Computed elastic constant C11, elastic constant C13, Young's modulus and elastic constant C12 for a set of crystals of three elements

The following table gives the elastic constant C11, elastic constant C13, Young's modulus and elastic constant C12 of 14 crystals of three elements, as calculated in MACE with MACE-MPA-0.

```
crystal    structure  C11 (GPa)  C13 (GPa)  Young's modulus (GPa)  C12 (GPa)
InBSb2           R3m       51.4         57                   38.4       18.8
Ge2SnPb        P-4m2       60.9         30                   39.1       19.2
Ni3Ag3Sb2       P4mm      136.8         78                   58.5       80.0
Ni3Ag3Sn2       P4mm      129.6         74                   77.2       71.6
RuBiO3           R3c      211.5         93                   99.2      155.2
Fe2CoNi         P3m1      226.5         92                  132.5      152.6
MnCdO2          R-3m      232.8        100                  135.0      125.2
Pd6SiGe2       P-62m      231.6        140                  136.9      130.2
TiAlCo6       P4/mmm      226.8        167                  149.9      123.2
NbCo6Ge6      P6/mmm      281.8        100                  201.8      129.7
CoCuRu          I4mm      299.7        147                  222.8      112.3
LaY2N3         P-3m1      264.1         77                  229.5       75.0
AlCo4Ge3          R3      313.2        102                  232.3      117.7
CrMo3N4        P-3m1      638.5        277                  498.1      280.4
```

In most cases, a higher elastic constant C11 goes together with a higher Young's modulus. One exception: MnCdO2 has a higher elastic constant C11 than TiAlCo6 (232.8 GPa against 226.8 GPa), while the Young's modulus of MnCdO2 is lower (135.0 GPa against 149.9 GPa). Of the crystals in the table, CrMo3N4 has the highest Young's modulus, at 498.1 GPa, and InBSb2 has the lowest, at 38.4 GPa.